This table holds maximum zone-centre phonon frequency without LO shift and density for 13 crystals that contain oxygen. The values come from PET-OMAD-S calculations in UPET.

| crystal | max. phonon at Γ, no LO shift (cm⁻¹) | density (g/cm³) |
|---|---|---|
| CdSnO3 (R-3) | 588 | 7.1 |
| BaZrO3 (cubic perovskite) | 484 | 6.3 |
| Ag2O (CdI2 type) | 304 | 9.4 |
| Al2InCuO4 (P-6m2) | 767 | 5.6 |
| MoSiO4 (Cmmm) | 863 | 5.6 |
| TaPO4 (Cmmm) | 767 | 8.0 |
| NaHO (P2_1/m) | 3667 | 2.1 |
| WSnO5 (Pmn2_1) | 960 | 6.5 |
| Li3PO4 (Pnma) | 1113 | 2.4 |
| NaSb3O9 (P6/mmm) | 780 | 4.7 |
| ZrSi2GeO8 (Pm) | 878 | 5.1 |
| CrWO6 (P4mm) | 1033 | 5.2 |
| LuNbO4 (I4_1/amd) | 861 | 6.5 |

Crystals with a higher density mostly have a lower maximum zone-centre phonon frequency without LO shift. One exception: WSnO5 has a higher density than NaSb3O9 (6.5 g/cm³ against 4.7 g/cm³), while its maximum zone-centre phonon frequency without LO shift is higher (960 cm⁻¹ against 780 cm⁻¹). NaHO has the highest maximum zone-centre phonon frequency without LO shift in the table (3667 cm⁻¹), and Ag2O has the lowest (304 cm⁻¹).